## Crystals that contain chlorine: density and elastic constant C13

The table lists the density and elastic constant C13 of 19 crystals that contain chlorine. All values were calculated with PET-OMAD-S in UPET.

| crystal | structure | density (g/cm³) | C13 (GPa) |
|---|---|---|---|
| Ca2PCl | R-3m | 2.483 | 19 |
| Ca6P3Br2Cl | P31m | 2.552 | 23 |
| Al2PCl | R-3m | 2.658 | 37 |
| KSn2PCl6 | P4/mmm | 2.909 | 11 |
| Ca6Sb3Br2Cl | P31m | 3.253 | 20 |
| RbLaCl4 | R-3m | 3.266 | 27 |
| Cs2GeSnCl6 | P4/mmm | 3.599 | 10 |
| Cs2AlCuCl6 | P-3m1 | 3.614 | 5 |
| LaH2Cl | P6/mmm | 3.651 | 9 |
| LaCl3 | P6_3/m | 3.728 | 22 |
| Ca5Br8Cl2 | P4/n | 3.800 | 18 |
| Mg2CdSbCl3 | P4/mmm | 3.821 | 31 |
| Cs2CdSnCl6 | P4/mmm | 3.824 | 13 |
| Sr2H2BrCl | P4mm | 4.073 | 28 |
| Sr5Br8Cl2 | P4/n | 4.266 | 19 |
| Ba2SbCl | R-3m | 4.645 | 15 |
| Cd2AsCl | R3m | 4.796 | 14 |
| Cu4BN2Cl | P4/mmm | 5.808 | 91 |
| Sn2NCl | R-3m | 6.022 | 56 |

The density and the elastic constant C13 show no clear relation in this table. Sn2NCl has the highest density of the table, 6.022 g/cm³. Ca2PCl has the lowest, 2.483 g/cm³. The mean density is 2.651 g/cm³ for the 4 crystals that contain phosphorus. For the rest it is 4.144 g/cm³.